This table gives calculated formation energy, mean nearest-neighbour distance and elastic constant C12 for 14 crystals of space group R-3m. All values come from PET-OMat-S calculations that we run in UPET.

\begin{tabular}{lrrr}
\hline
crystal & formation energy (eV/atom) & mean nearest-neighbour distance (Å) & C12 (GPa) \\
\hline
ZrSn3Se8 & -0.5527 & 2.74 & 18.38 \\
Li2ScTaRh4 & -0.5872 & 2.62 & 108.74 \\
InFe2Co4Si & -0.1519 & 2.39 & 122.61 \\
HfTiGe2 & -0.5253 & 2.63 & 70.50 \\
TbLuTe2 & -1.2116 & 3.04 & 36.80 \\
TaNbW2Mo4 & -0.1143 & 2.77 & 174.81 \\
IrRuSi4 & -0.4007 & 2.46 & 138.71 \\
La2Mg17 & -0.0698 & 3.05 & 22.52 \\
Y5P2N3 & -1.5968 & 2.56 & 74.08 \\
Ti2NbAlRu4 & -0.6759 & 2.63 & 135.42 \\
Li2Al4NiPt & -0.6507 & 2.55 & 69.72 \\
GaTlCo4Re2 & 0.3463 & 2.48 & 154.06 \\
ZrNb6N7 & -1.0367 & 2.22 & 188.72 \\
TiCdBi2 & 0.0845 & 3.00 & 41.79 \\
\hline
\end{tabular}

For this set of crystals, knowing the formation energy tells us little about the mean nearest-neighbour distance. Of all the crystals here, GaTlCo4Re2 shows the highest formation energy, at 0.3463 eV/atom, while Y5P2N3 shows the lowest formation energy, at -1.5968 eV/atom.